Calculated density and volume per atom of crystals of space group Cccm that contain sulfur

The following table summarises calculated density and volume per atom for 7 crystals of space group Cccm that contain sulfur, obtained with PET-OMat-S in UPET. The column for the mean atomic mass requires no calculation, as its values are determined by the chemical formula alone.

| crystal | mean atomic mass (u) | density (g/cm³) | volume per atom (Å³) |
|---|---|---|---|
| BeS2 | 24.4 | 1.922 | 21.057 |
| CaGa2S4 | 44.0 | 3.222 | 22.657 |
| MgGa2S4 | 41.7 | 3.344 | 20.711 |
| SrGa2S4 | 50.8 | 3.448 | 24.448 |
| ZnGa2S4 | 47.6 | 3.866 | 20.437 |
| Al2PbS4 | 55.6 | 3.877 | 23.825 |
| SrIn2S4 | 63.6 | 3.932 | 26.875 |

Among all entries, the largest volume per atom is found for SrIn2S4 and the smallest volume per atom for ZnGa2S4, with values of 26.875 Å³ and 20.437 Å³ respectively. The mean atomic mass and the volume per atom broadly rise together. Where the mean atomic mass is higher, the volume per atom is usually larger too. A counterexample is provided by ZnGa2S4, whose mean atomic mass of 47.6 u is higher than the 24.4 u of BeS2, while its volume per atom of 20.437 Å³ is smaller than that of BeS2, which is 21.057 Å³. A steady rise of the volume per atom is seen in MgGa2S4 20.711 Å³, CaGa2S4 22.657 Å³, SrGa2S4 24.448 Å³, a series whose members differ only in one element taken from successive rows of the same group.